### Crystals that contain rubidium: density and mean nearest-neighbour distance

In this section we turn to 10 crystals that contain rubidium, whose density and mean nearest-neighbour distance were calculated with PET-MAD-S 1.6 using UPET and are set out in the table below. Unlike the other columns, the mean atomic mass requires no calculation of this kind, since it is fixed by the formula alone.

```
crystal              density (g/cm³)  mean nearest-neighbour distance (Å)  mean atomic mass (u)
Rb2SnI6 (Fm-3m)                4.471                               3.1493                116.78
RbAsTe2 (P4/mbm)               4.694                               3.0235                103.90
Rb2YAuCl6 (Fm-3m)              3.646                               2.8593                 66.95
RbZnBr3 (P6_3/mmc)             4.255                               2.8363                 78.11
RbBr2Cl (P4/mmm)               2.697                               2.7308                 70.18
Rb2WCl6 (Fm-3m)                3.874                               2.6266                 63.05
Cs2RbBiH6 (Fm-3m)              4.057                               2.4796                 56.63
Rb2Sn2H5Br (P4/mmm)            3.750                               2.4378                 49.33
Rb2TlWF6 (Fm-3m)               5.585                               2.3402                 67.31
RbTiCuN2 (P-4m2)               4.440                               2.2035                 44.98
```

The mean nearest-neighbour distance and the mean atomic mass tend to go together: where the mean nearest-neighbour distance is larger, the mean atomic mass is mostly higher as well. A departure from this tendency is seen for Rb2YAuCl6 and RbBr2Cl. Of the two, Rb2YAuCl6 has the larger mean nearest-neighbour distance, 2.8593 Å compared with 2.7308 Å, whereas its mean atomic mass, 66.95 u, is lower than the 70.18 u of RbBr2Cl. The comparison of Rb2WCl6 with Rb2TlWF6 also runs against the trend. With a mean nearest-neighbour distance of 2.6266 Å, Rb2WCl6 exceeds the 2.3402 Å of Rb2TlWF6 and thus has the larger mean nearest-neighbour distance, but its mean atomic mass (63.05 u) is lower than the value of 67.31 u obtained for Rb2TlWF6. Of the crystals listed, Rb2SnI6 has the largest mean nearest-neighbour distance, 3.1493 Å, and RbTiCuN2 the smallest, at 2.2035 Å.